## Results for crystals that contain selenium: effective hole mass and band gap

The following table holds the effective hole mass and band gap of 15 crystals that contain selenium. Each value was obtained from a rev-vdW-DF2 calculation in Quantum ESPRESSO.

| crystal | structure | hole mass (mₑ) | band gap (eV) |
|---|---|---|---|
| PdSeO3 | P2_1/m | 2.177 | 1.05 |
| Mo2TeSe3 | Imm2 | 1.220 | 0.78 |
| W4Te5Se3 | Pm | 1.097 | 0.74 |
| MgPbSe2 | P3m1 | 0.821 | 0.80 |
| Sn3Se2S4 | P3m1 | 0.648 | 0.70 |
| Al4Se3S | P3m1 | 0.461 | 1.20 |
| Al5In3Se8 | Cm | 0.305 | 1.15 |
| Bi6Te3Se4S2 | P-1 | 0.260 | 0.70 |
| AlIn2Se3 | P1 | 0.203 | 0.69 |
| Pb4TeSe2S | Cm | 0.198 | 0.60 |
| Ge3SnSe4 | P2_1/m | 0.175 | 0.51 |
| Ge4Te3Se | Pm | 0.141 | 0.33 |
| In6TeSe2S3 | Cm | 0.128 | 0.33 |
| Ge4Te3Se | Pmc2_1 | 0.111 | 0.49 |
| Ge4TeSe3 | P4mm | 0.100 | 0.36 |

The effective hole mass and the band gap mostly rise together in this table. Compare Mo2TeSe3 with Al4Se3S. The effective hole mass is 1.220 mₑ for Mo2TeSe3 and 0.461 mₑ for Al4Se3S. The band gap, however, is 0.78 eV for Mo2TeSe3 and 1.20 eV for Al4Se3S, so it is smaller for Mo2TeSe3. The effective hole mass is largest for PdSeO3 (2.177 mₑ). It is smallest for Ge4TeSe3 (0.100 mₑ).